Overview of volume per atom, effective hole mass and minimum direct gap for crystals that contain gold

You'll find 18 crystals that contain gold listed below together with their volume per atom, effective hole mass and minimum direct gap, each calculated with PBE+D3(BJ) using VASP.

\begin{tabular}{lrrr}
\hline
crystal & volume per atom (Å³) & hole mass (mₑ) & minimum direct gap (eV) \\
\hline
ScAuI4 (C2/m) & 34.8 & 0.590 & 0.368 \\
LiAuI4 (P2\_1/c) & 31.9 & 0.992 & 0.612 \\
AuI (P4\_2/ncm) & 31.4 & 0.493 & 1.658 \\
Au2IBr (I4\_1md) & 30.8 & 0.916 & 1.957 \\
ScAuBr4 (C2/m) & 29.3 & 1.035 & 0.773 \\
AuSbAsBr (R3m) & 29.2 & 0.560 & 0.901 \\
AuBr (I4\_1/amd) & 28.0 & 0.420 & 1.753 \\
LiAgAu2Br8 (P-1) & 26.7 & 1.729 & 0.583 \\
NaAuICl (Pmm2) & 26.5 & 1.111 & 1.282 \\
LiAuICl (Pmm2) & 26.1 & 0.479 & 1.304 \\
InAuCl4 (R-3m) & 24.9 & 2.053 & 1.645 \\
AuCl (P4\_2/ncm) & 24.6 & 0.744 & 1.868 \\
Au2WS4 (P-42m) & 24.0 & 0.690 & 0.944 \\
AgAuS (Cmcm) & 19.7 & 0.129 & 0.465 \\
NbAuSe2O7 (Cmcm) & 14.2 & 2.187 & 0.769 \\
CuAuO4F2 (C2) & 13.3 & 2.236 & 0.829 \\
LiAuO (Fddd) & 12.6 & 0.215 & 0.519 \\
AuBiH4O4 (P2/m) & 11.5 & 0.648 & 2.603 \\
\hline
\end{tabular}

CuAuO4F2 has the largest effective hole mass in the table, at 2.236 mₑ, and AgAuS the smallest, at 0.129 mₑ. I can't see any clear relation between volume per atom and effective hole mass in this table. InAuCl4 and AuCl have almost the same volume per atom (24.9 Å³ and 24.6 Å³), but their effective hole mass differs clearly (2.053 mₑ against 0.744 mₑ).